## Computed density and Drude plasma energy for crystals of three elements

Listed below are 7 crystals of three elements together with their density and Drude plasma energy. These values were obtained from r2SCAN calculations in the unnamed code.

| crystal | density (g/cm³) | Drude plasma energy (eV) |
|---|---|---|
| HfW2N (Cmmm) | 15.94 | 4.807 |
| TiMoSi4 (C2/m) | 5.18 | 4.804 |
| TiAl2Ni (P4/mmm) | 4.82 | 4.316 |
| V2AlC (R3m) | 4.94 | 4.186 |
| WGeC2 (R3m) | 9.31 | 3.826 |
| Hf2PC (P-3m1) | 10.95 | 3.618 |
| La2AlSi (Amm2) | 5.00 | 2.842 |

At 15.94 g/cm³, the density of HfW2N is the highest in this set. That of TiAl2Ni, at 4.82 g/cm³, is the lowest. No clear relation between density and Drude plasma energy is apparent in this table. A close match in density does not imply a close match in Drude plasma energy. The density of V2AlC is 4.94 g/cm³ and that of La2AlSi is 5.00 g/cm³, while the corresponding Drude plasma energies are 4.186 eV and 2.842 eV.